The band gaps of 10 crystals that contain germanium were calculated with HSE06, using PySCF, and are collected in the table. Geometries were taken from a prior relaxation with PBE. Mean atomic masses were determined from the formulas and are not computed results.

\begin{tabular}{lrrr}
\hline
crystal & structure & band gap (eV) & mean atomic mass (u) \\
\hline
SiGe3 & P-6m2 & 0.6 & 61.49 \\
SiGeSn2 & C2/m & 0.2 & 84.53 \\
Si5Ge & P3m1 & 1.2 & 35.51 \\
Ge2TeS & Cm & 0.9 & 76.23 \\
Si2GeSn & P-4m2 & 0.6 & 61.88 \\
GeO2 & rutile & 2.7 & 34.88 \\
SiGe & P-3m1 & 0.6 & 50.36 \\
SiGeO4 & Cmmm & 4.4 & 27.45 \\
TiGeO4 & Cmmm & 2.6 & 30.75 \\
SiGe3 & P6\_3mc & 0.7 & 61.49 \\
\hline
\end{tabular}

Among the entries, the largest band gap belongs to SiGeO4, at 4.4 eV, and the smallest to SiGeSn2, at 0.2 eV. For the majority of entries, a larger band gap is accompanied by a lower mean atomic mass. The tendency does not hold for Ge2TeS relative to SiGe: with 0.9 eV against 0.6 eV, Ge2TeS has the larger band gap, but its mean atomic mass of 76.23 u is higher than that of SiGe, 50.36 u.